# Hafnium vacancies, maximum shift of a host atom and outward shift of the neighbours

For each of 13 hafnium vacancies, the maximum shift of a host atom and outward shift of the neighbours were calculated with r2SCAN+D3(BJ), using the unnamed code, and are entered in the table.

```
crystal,crystal structure,defect,max. shift of a host atom (Å),mean outward shift of neighbours (Å)
Hf3Sn3Te4Se2S6,P3,"Hf vacancy, cell of 35 atoms",1.52,0.08
ZrHf3S8,C2/m,"Hf vacancy (site 2 of 2), cell of 23 atoms",0.84,0.05
HfTe5,Cmcm,"Hf vacancy, cell of 35 atoms",0.66,-0.15
Hf2TeSe2S,Pm,"Hf vacancy (next to 2 S, 3 Se and 1 Te), cell of 23 atoms",0.61,0.10
ZrHfTe2Se2,P3m1,"Hf vacancy, cell of 23 atoms",0.46,0.13
ZrHfTe2S2,P3m1,"Hf vacancy, cell of 23 atoms",0.44,-0.02
HfPtTe2Se2,P3m1,"Hf vacancy, cell of 23 atoms",0.37,0.10
HfTaTeSe3,Pm,"Hf vacancy (next to 3 Se and 3 Te), cell of 23 atoms",0.33,-0.05
Hf2Te3S,C2/m,"Hf vacancy (8-fold site), cell of 35 atoms",0.33,0.30
Hf3Se5S,Cm,"Hf vacancy (next to 1 S and 5 Se), cell of 26 atoms",0.21,-0.04
Hf3TaSe6S2,P2/m,"Hf vacancy (next to 4 S and 2 Se), cell of 35 atoms",0.21,0.10
Hf2PtS6,P-3m1,"Hf vacancy, cell of 35 atoms",0.16,-0.01
Hf3SnSe8,P-3m1,"Hf vacancy, cell of 35 atoms",0.13,0.00
```

Between the maximum shift of a host atom and the outward shift of the neighbours there is no clear connection in this set. Range of outward shift of the neighbours: from -0.15 Å for the Hf vacancy in HfTe5 up to 0.30 Å for the Hf vacancy in Hf2Te3S.